### Density, Debye temperature and mean nearest-neighbour distance of crystals that contain arsenic

Each row of the table is one of 8 crystals that contain arsenic, and the columns give the density, Debye temperature and mean nearest-neighbour distance. These values were obtained by calculation with optB88-vdW in SIESTA.

| crystal | density (g/cm³) | elastic Debye temperature (K) | mean nearest-neighbour distance (Å) |
|---|---|---|---|
| Li2PbAsN (P4/mmm) | 6.03 | 269.99 | 2.34 |
| GaInAs2 (P-4m2) | 5.16 | 261.08 | 2.56 |
| BaLiAs (P-6m2) | 4.45 | 254.03 | 2.91 |
| Sc2AsPO8 (I-4m2) | 3.97 | 633.68 | 1.73 |
| InAs (zinc blende) | 5.26 | 226.90 | 2.69 |
| BaAgAs (P-6m2) | 6.29 | 238.16 | 2.95 |
| GaBAsP (R3m) | 4.35 | 496.80 | 2.13 |
| TaNbAs2 (Imm2) | 9.80 | 380.45 | 2.64 |

As a rough rule, crystals with a larger mean nearest-neighbour distance tend to have a lower Debye temperature. BaLiAs and InAs run against this tendency. BaLiAs has the larger mean nearest-neighbour distance of the two (2.91 Å and 2.69 Å), while its Debye temperature is higher (254.03 K and 226.90 K). Scanning the Debye temperature column, you will find the largest value for Sc2AsPO8, at 633.68 K, and the smallest for InAs, at 226.90 K.